**The work function, density of states near the Fermi level and net spin moment per atom of films that contain iron**

This table covers 7 films that contain iron. Its columns show the work function, density of states near the Fermi level and net spin moment per atom. Each value is the result of a calculation with r2SCAN+rVV10, done in the unnamed plane-wave code. The crystal structures were relaxed beforehand with a different method, PBE.

| crystal | crystal structure | film | work function (eV) | DOS within 0.2 eV of the Fermi level (states/eV per atom) | net moment per atom (μB) |
|---|---|---|---|---|---|
| FeCoNi(11-20) | P3m1 | 6.3 Å | 4.3 | 0.856 | 1.87 |
| Fe3CoNiPd(010) | Amm2 | 5.6 Å | 4.6 | 0.818 | 2.03 |
| FeNi(101) | P4/mmm | 6.2 Å | 5.0 | 0.805 | 1.82 |
| Fe2CoNi(010) | Cm | 3.8 Å | 4.1 | 0.773 | 2.20 |
| Mn3Ga2Fe3(111) | – | 8 Å, Mn at the surface | 4.5 | 0.646 | 2.36 |
| Ga2Fe3Pt3(111) | – | 8 Å, Pt at the surface | 4.9 | 0.487 | 1.12 |
| Ga2Fe3Ni3(111) | – | 8 Å, Ni at the surface | 4.8 | 0.487 | 1.20 |

The net spin moment per atom ranges from 1.12 μB for Ga2Fe3Pt3(111) up to 2.36 μB for Mn3Ga2Fe3(111). As a rule, the net spin moment per atom goes down as the work function goes up. It is a tendency, not a law. Fe3CoNiPd(010) and FeCoNi(11-20) go against the trend. The work function is 4.6 eV for Fe3CoNiPd(010) and 4.3 eV for FeCoNi(11-20). But the net spin moment per atom is 2.03 μB for Fe3CoNiPd(010) and 1.87 μB for FeCoNi(11-20), so it is larger for Fe3CoNiPd(010). On average, the net spin moment per atom is 1.56 μB for the 3 crystals that contain gallium, and 1.98 μB for the others.